## Calculated band gap and ionisation energy of films with (11-20) faces

We start with 15 films with (11-20) faces. Their band gap and ionisation energy were calculated with SCAN in VASP, and the table shows the results. Keep in mind that a different method, PBE, was used to relax the crystal structures before these calculations were done.

<table>
<tr><th>crystal</th><th>crystal structure</th><th>film</th><th>band gap (eV)</th><th>ionisation energy (eV)</th></tr>
<tr><td>Al2AsP(11-20)</td><td>R3m</td><td>4.0 Å</td><td>2.401</td><td>6.1</td></tr>
<tr><td>AlN(11-20)</td><td>wurtzite</td><td>6.3 Å</td><td>3.236</td><td>6.1</td></tr>
<tr><td>In2PN(11-20)</td><td>P3m1</td><td>9.7 Å</td><td>0.439</td><td>5.3</td></tr>
<tr><td>Mg2PBr(11-20)</td><td>R3m</td><td>8.5 Å</td><td>1.562</td><td>5.4</td></tr>
<tr><td>Mg4TeSe3(11-20)</td><td>R3m</td><td>4.3 Å</td><td>3.377</td><td>6.4</td></tr>
<tr><td>Sc3AlN4(11-20)</td><td>R-3m</td><td>6.3 Å</td><td>1.523</td><td>3.9</td></tr>
<tr><td>SiC2(11-20)</td><td>P3m1</td><td>8.8 Å</td><td>0.164</td><td>5.0</td></tr>
<tr><td>Al3Sb2As(11-20)</td><td>P3m1</td><td>4.3 Å</td><td>1.798</td><td>5.5</td></tr>
<tr><td>Ge(11-20)</td><td>P6_3/mmc</td><td>4.1 Å, H-capped</td><td>2.895</td><td>5.6</td></tr>
<tr><td>ScAlN2(11-20)</td><td>R-3m</td><td>4.6 Å</td><td>0.424</td><td>3.7</td></tr>
<tr><td>MgAl2N2(11-20)</td><td>R-3m</td><td>9.1 Å</td><td>0.986</td><td>4.1</td></tr>
<tr><td>ScGaN2(11-20)</td><td>P3m1</td><td>8.5 Å</td><td>2.054</td><td>4.5</td></tr>
<tr><td>NaYF4(11-20)</td><td>R-3m</td><td>7.9 Å</td><td>6.966</td><td>8.2</td></tr>
<tr><td>Al2PN(11-20)</td><td>P3m1</td><td>5.2 Å</td><td>1.797</td><td>5.6</td></tr>
<tr><td>KBiO3(11-20)</td><td>R-3c</td><td>6.0 Å</td><td>0.375</td><td>6.0</td></tr>
</table>

The ionisation energy follows the band gap fairly well here. In most pairs of crystals, the one with the larger band gap also has the higher ionisation energy. Not every pair follows this pattern. Compare ScGaN2(11-20) and KBiO3(11-20): ScGaN2(11-20) has the larger band gap, 2.054 eV to 0.375 eV, and still its ionisation energy, 4.5 eV, is lower than the 6.0 eV of KBiO3(11-20). NaYF4(11-20) stands out with the highest ionisation energy in the table (8.2 eV), while the lowest ionisation energy belongs to ScAlN2(11-20) (3.7 eV).